# Crystals that contain palladium: density of states near the Fermi level and maximum atomic spin moment

Collected here are 8 crystals that contain palladium together with their density of states near the Fermi level and maximum atomic spin moment, as calculated in FLEUR with WC. All structures had been relaxed with PBE before the properties were calculated with a different method.

| crystal | structure | DOS within 0.2 eV of the Fermi level (states/eV per atom) | max. spin moment of an atom (μB) |
|---|---|---|---|
| MnPd3 | I4/mmm | 0.9 | 4.0 |
| Fe2Co2NiPd3 | P2/m | 0.9 | 3.0 |
| VPd3 | I4/mmm | 1.0 | 1.0 |
| CoPdPt | P3m1 | 1.1 | 2.0 |
| FeCoPd | P3m1 | 1.2 | 2.8 |
| CoNi2Pd | I4/mmm | 1.3 | 1.9 |
| PdRu4Si | P-6m2 | 1.4 | 0.6 |
| NiPd | P4/mmm | 1.7 | 0.8 |

Among these crystals, PdRu4Si has the smallest maximum atomic spin moment, 0.6 μB, and MnPd3 the largest, 4.0 μB. The density of states near the Fermi level and the maximum atomic spin moment largely run against each other: a higher density of states near the Fermi level usually comes with a smaller maximum atomic spin moment. One exception is FeCoPd, which has a higher density of states near the Fermi level than VPd3 (1.2 states/eV per atom against 1.0 states/eV per atom) but a larger maximum atomic spin moment (2.8 μB against 1.0 μB).